The following table gives maximum gap near the Fermi level and distance to the site's neighbours for 8 zinc-doped crystals. These are calculated values, obtained with GPAW at the LDA level.

| crystal | crystal structure | defect | max. gap near the Fermi level (eV) | mean distance to neighbours (Å) |
|---|---|---|---|---|
| AlBN2 | – | Zn-doped, sheet, cell of 32 atoms | 3.3 | 1.8509 |
| Al2InN3 | Cmc2_1 | Zn-doped, cell of 24 atoms | 2.0 | 1.9957 |
| Ga6SeS5 | – | Zn-doped, sheet, cell of 36 atoms | 1.8 | 2.3182 |
| NaLi3S2 | Fd-3m | Zn-doped, cell of 24 atoms | 1.5 | 2.6527 |
| GaP | R3m | Zn-doped, +1.6% biaxial strain in the (111) plane, cell of 32 atoms | 0.8 | 2.3518 |
| AgAuF4 | I4/mcm | Zn-doped, cell of 24 atoms | 0.6 | 2.1553 |
| Al3BAs4 | R3m | Zn-doped, cell of 32 atoms | 0.4 | 2.3710 |
| GaCuSe2 | I-42d | Zn-doped, cell of 32 atoms | 0.2 | 2.4002 |

At the top of the range for distance to the site's neighbours is Zn-doped NaLi3S2, with 2.6527 Å. At the bottom is Zn-doped AlBN2, with 1.8509 Å. A larger maximum gap near the Fermi level tends to go with a smaller distance to the site's neighbours, although not in every case.

Compare Zn-doped NaLi3S2 with Zn-doped AgAuF4: maximum gap near the Fermi level 1.5 eV against 0.6 eV, distance to the site's neighbours 2.6527 Å against 2.1553 Å. Here the larger maximum gap near the Fermi level comes with a larger distance to the site's neighbours, contrary to the tendency. Averaged over the 3 crystals that contain aluminium, the distance to the site's neighbours is 2.0725 Å. For the others the mean is 2.3756 Å.